### Computed formation energy and net spin moment per atom for crystals of three elements

What follows are the calculated formation energy and net spin moment per atom of 11 crystals of three elements. The method was PBE+U, and the program was VASP.

| crystal | structure | formation energy (eV/atom) | net moment per atom (μB) |
|---|---|---|---|
| La2MnO4 | P4_2/ncm | −3.237 | 0.000 |
| Na3V5O14 | P31m | −2.325 | 0.000 |
| Cr4Bi2O9 | Pbam | −1.967 | 0.800 |
| Mn7TlO12 | Im-3 | −1.835 | 1.330 |
| FeBi2O4 | P4/ncc | −1.600 | 0.000 |
| MnHgO2 | P6_3/mmc | −1.373 | 0.857 |
| MnPbO4 | P2_1/c | −1.370 | 0.167 |
| TlCo3O4 | I4/m | −1.013 | 0.000 |
| Gd6Al16Ir7 | Fm-3m | −0.817 | 1.513 |
| GdAlAu | Pnma | −0.765 | 2.441 |
| Gd3Ga2Ni6 | Im-3m | −0.497 | 2.017 |

The formation energy is highest for Gd3Ga2Ni6 (−0.497 eV/atom) and lowest for La2MnO4 (−3.237 eV/atom). There is a clear tendency here. The net spin moment per atom is usually larger when the formation energy is higher.

TlCo3O4 and Mn7TlO12 break the pattern. The formation energy of TlCo3O4, −1.013 eV/atom, is higher than the −1.835 eV/atom of Mn7TlO12. Even so, its net spin moment per atom is smaller: 0.000 μB against 1.330 μB. Split the table in two. The 8 crystals that contain oxygen average −1.840 eV/atom in formation energy, and the remaining ones average −0.693 eV/atom.